# Calculated minimum direct gaps of crystals that contain gallium

I calculated the minimum direct gaps of 14 crystals that contain gallium with rSCAN, using GPAW, and collected the results in the table below. The structures used here had already been relaxed with r2SCAN. The mean atomic mass is not a result of the calculations. It follows directly from each formula.

| crystal | structure | mean atomic mass (u) | minimum direct gap (eV) |
|---|---|---|---|
| SrGaSiH | P3m1 | 47 | 1.47 |
| Al2GaAs3 | P3m1 | 58 | 1.60 |
| BaGaGeH | P3m1 | 70 | 0.55 |
| AgGaS2 | I-42d | 60 | 1.54 |
| Al2GaInSb4 | P3m1 | 91 | 0.27 |
| Mg2GaCuSe4 | I-42m | 62 | 1.41 |
| GaIn5N6 | P3m1 | 61 | 0.17 |
| Sc3Al3Ga2N8 | Cmm2 | 29 | 3.09 |
| Y3ScGa2N6 | C2/m | 45 | 1.73 |
| GaInSe2 | I222 | 86 | 0.20 |
| GaF3 | R-3c | 32 | 5.94 |
| GaP | zinc blende | 50 | 2.39 |
| Al2GaInN4 | P3m1 | 37 | 1.54 |
| GaCuSeS | Pmm2 | 61 | 0.52 |

The minimum direct gap ranges from 0.17 eV for GaIn5N6 up to 5.94 eV for GaF3. Crystals with a larger minimum direct gap mostly have a lower mean atomic mass. This does not hold for GaP and Al2GaInN4: GaP has the larger minimum direct gap of the two, 2.39 eV against 1.54 eV, and still the higher mean atomic mass, 50 u against 37 u. Averaged over the 4 crystals that contain indium, the minimum direct gap is 0.55 eV. For the rest it is 2.02 eV.